# Exercise on crystals that contain silicon: Poisson's ratio, heat capacity at 300 K and longitudinal speed of sound

The table below lists the Poisson's ratio, heat capacity at 300 K and longitudinal speed of sound of 12 crystals that contain silicon, all calculated with PBEsol in VASP.

| crystal | structure | Poisson's ratio | isobaric heat capacity at 300 K (J/(K·mol of atoms)) | longitudinal speed of sound (km/s) |
|---|---|---|---|---|
| TaPdSi | Pnma | 0.324 | 23.20 | 5.4 |
| Si3Sn | P3m1 | 0.265 | 21.38 | 5.9 |
| NbPdSi | Pnma | 0.313 | 23.07 | 6.3 |
| TiPdSi | Pnma | 0.278 | 22.35 | 6.7 |
| ZrSi | Cmcm | 0.236 | 22.21 | 7.0 |
| Si3Ge | P-4m2 | 0.224 | 20.80 | 7.3 |
| TiCoSi | Pnma | 0.269 | 22.21 | 7.6 |
| VCoSi | half-Heusler | 0.272 | 21.22 | 7.8 |
| Si3C | P-3m1 | 0.258 | 18.43 | 8.4 |
| MoSi2 | I4/mmm | 0.165 | 21.38 | 8.6 |
| Si5C | I-4m2 | 0.248 | 19.00 | 9.0 |
| TiSi3O8 | Pmmm | 0.239 | 15.64 | 10.8 |

Compare the longitudinal speed of sound with the heat capacity at 300 K: where the first is higher, the second is usually lower. The tendency does not hold for MoSi2 and Si3Ge. The longitudinal speed of sound of MoSi2 is higher, 8.6 km/s against 7.3 km/s, but its heat capacity at 300 K, 21.38 J/(K·mol of atoms), is higher than that of Si3Ge, 20.80 J/(K·mol of atoms). Split the table into the 3 crystals that contain palladium and the rest. The mean heat capacity at 300 K is 22.87 J/(K·mol of atoms) in the first group and 20.25 J/(K·mol of atoms) in the second.